## Computed elastic constant C44, Debye temperature and maximum zone-centre phonon frequency without LO shift of crystals of space group I4/mmm that contain oxygen

For 20 crystals of space group I4/mmm that contain oxygen, MACE-MPA-0 calculations in MACE yield the elastic constant C44, Debye temperature and maximum zone-centre phonon frequency without LO shift shown in the table.

```
crystal      C44 (GPa)  elastic Debye temperature (K)  max. phonon at Γ, no LO shift (cm⁻¹)
Ca4ZnO5             77                          609.3                                   589
Sr2AlO4             51                          464.2                                   542
Hf3Nb2O10           50                          494.7                                   661
Zr2Hf3O10           49                          495.9                                   692
Ba3Ru2O7            47                          357.1                                   508
Sr3Rh2O7            47                          413.0                                   553
Sr2WO4              47                          379.9                                   575
Zr3Hf2O10           44                          507.3                                   690
Ba3Ga2O6            42                          351.1                                   556
Ba3Sc2O6            40                          368.5                                   613
Ba2La2CuO6          38                          339.0                                   610
Ce2CuO4             34                          389.7                                   491
K2SrSb2O7           33                          419.9                                   694
BaO2                32                          345.9                                   921
Ba3Bi2O6            24                          271.4                                   538
Ca2ZnCl2O2          23                          373.1                                   552
Sr4Sb2O             22                          250.7                                   258
Sr4Bi2O             21                          218.8                                   242
Gd2YO2              18                          246.7                                   473
Sr3Ru2Br2O5         16                          268.7                                   496
```

At 609.3 K, the Debye temperature of Ca4ZnO5 is the highest in the set. Sr4Bi2O has the lowest, 218.8 K. The elastic constant C44 and the Debye temperature mostly increase together across the table. Compare Ba3Ru2O7 and K2SrSb2O7. The elastic constant C44 of Ba3Ru2O7 is higher, 47 GPa against 33 GPa, yet its Debye temperature of 357.1 K is lower than the 419.9 K of K2SrSb2O7. These calculations do not establish that every crystal here can be made. Some exist only on paper.